For 6 crystals of space group Pmm2, we calculated cohesive energies with r2SCAN in VASP 6.6.1. The results are in the table. The column with mean atomic mass needs no calculation. The formula fixes it.

\begin{tabular}{lrr}
\hline
crystal & mean atomic mass (u) & cohesive energy (eV/atom) \\
\hline
MgCdSeS & 62 & 3.2 \\
ZnCdTeSe & 96 & 2.5 \\
ZnCdSeS & 72 & 2.8 \\
BeCdTeSe & 82 & 3.0 \\
Al3InAs4 & 62 & 3.6 \\
Al3InP4 & 40 & 4.0 \\
\hline
\end{tabular}

The highest cohesive energy is found for Al3InP4 (4.0 eV/atom), the lowest cohesive energy for ZnCdTeSe (2.5 eV/atom). The mean atomic mass and the cohesive energy mostly run against each other: a higher mean atomic mass usually means a lower cohesive energy. The trend fails for BeCdTeSe and ZnCdSeS. BeCdTeSe has the higher mean atomic mass of the two, 82 u against 72 u. Still, its cohesive energy is higher, at 3.0 eV/atom against 2.8 eV/atom.